## Computed lattice parameter a and transverse speed of sound for crystals of space group Pm-3 that contain molybdenum

Take 6 crystals of space group Pm-3 that contain molybdenum. Their lattice parameter a and transverse speed of sound, as listed below, were obtained from PBEsol calculations in Quantum ESPRESSO.

```
crystal	a (Å)	transverse speed of sound (km/s)
AgPtMo6	4.966	2.66
PtIrMo6	4.945	2.76
AlPtMo6	4.941	3.43
PtRhMo6	4.938	2.90
CuPtMo6	4.906	3.10
Mo6SiGe	4.881	3.74
```

The transverse speed of sound and the lattice parameter a tend to go opposite ways. A higher transverse speed of sound usually comes with a smaller lattice parameter a. There can be exceptions. Not every pair follows this. For AlPtMo6, the transverse speed of sound is 3.43 km/s, above the 2.90 km/s of PtRhMo6. But the lattice parameter a of AlPtMo6 is 4.941 Å, which is larger than the 4.938 Å of PtRhMo6. Mo6SiGe has the highest transverse speed of sound here, 3.74 km/s. AgPtMo6 has the lowest, 2.66 km/s.